Calculated outward shift of the neighbours, defect formation energy, density of states near the Fermi level and maximum shift of a host atom for point defects in crystals that contain tungsten

Below are 12 point defects in crystals that contain tungsten. For each, the outward shift of the neighbours, defect formation energy, density of states near the Fermi level and maximum shift of a host atom were calculated with PBEsol, using the unnamed code.

\begin{tabular}{lrrrrrr}
\hline
crystal & crystal structure & defect & mean outward shift of neighbours (Å) & defect formation energy (eV) & DOS within 0.4 eV of the Fermi level (states/eV per atom) & max. shift of a host atom (Å) \\
\hline
NbW2Se3S3 & – & W vacancy (site 2 of 2), sheet, cell of 26 atoms & -0.027 & 5.31 & 0.5 & 0.10 \\
Ta2NbAl12W & Pmmm & Al vacancy (site 5 of 6), cell of 31 atoms & -0.037 & 1.58 & 0.2 & 0.08 \\
TiWSi3C5 & P3m1 & C vacancy (next to 1 Si and 3 Ti), cell of 39 atoms & -0.091 & 1.25 & 0.3 & 0.18 \\
NbW2CN2 & C2 & W vacancy, cell of 23 atoms & 0.111 & 1.84 & 0.2 & 0.14 \\
TaWC & P3m1 & W-on-Ta antisite, cell of 27 atoms & 0.001 & 1.04 & 0.4 & 0.02 \\
WP2 & C2/m & P vacancy (6-fold site), cell of 35 atoms & -0.021 & 1.78 & 0.4 & 0.16 \\
NbW2Si6 & C222 & Si vacancy (next to 3 Nb, 5 Si and 2 W), cell of 35 atoms & -0.042 & 2.01 & 0.3 & 0.15 \\
AlW2N & P6\_3/mmc & W-on-Al antisite, cell of 32 atoms & 0.002 & 1.23 & 0.6 & 0.06 \\
NbW3 & P4/mmm & Nb vacancy, cell of 31 atoms & -0.045 & 4.87 & 0.6 & 0.04 \\
WMoSi4C6 & P3m1 & C vacancy (site 5 of 6), cell of 47 atoms & -0.155 & 1.58 & 0.3 & 0.38 \\
WSiGe2O8 & Cmm2 & O vacancy (site 2 of 4), cell of 23 atoms & -0.113 & 4.33 & 0.2 & 0.26 \\
WMoSi3Ge & Amm2 & W-on-Mo antisite, cell of 36 atoms & 0.003 & 0.51 & 0.2 & 0.01 \\
\hline
\end{tabular}

At the top of the range lies the C vacancy in WMoSi4C6, with a maximum shift of a host atom of 0.38 Å. At the bottom lies the W-on-Mo antisite in WMoSi3Ge, with 0.01 Å. On the whole, the outward shift of the neighbours is smaller where the maximum shift of a host atom is larger. This is a tendency, not a law. Not every pair follows this. The W vacancy in NbW2CN2 has a maximum shift of a host atom of 0.14 Å, and the Nb vacancy in NbW3 one of 0.04 Å. The outward shift of the neighbours of the W vacancy in NbW2CN2 is larger, however, at 0.111 Å compared with −0.045 Å. The same holds for the P vacancy in WP2 and the Al vacancy in Ta2NbAl12W. The maximum shift of a host atom of the P vacancy in WP2 is 0.16 Å, and that of the Al vacancy in Ta2NbAl12W is 0.08 Å. Thus the P vacancy in WP2 has the larger maximum shift of a host atom. Its outward shift of the neighbours of −0.021 Å is nevertheless larger than the −0.037 Å of the Al vacancy in Ta2NbAl12W.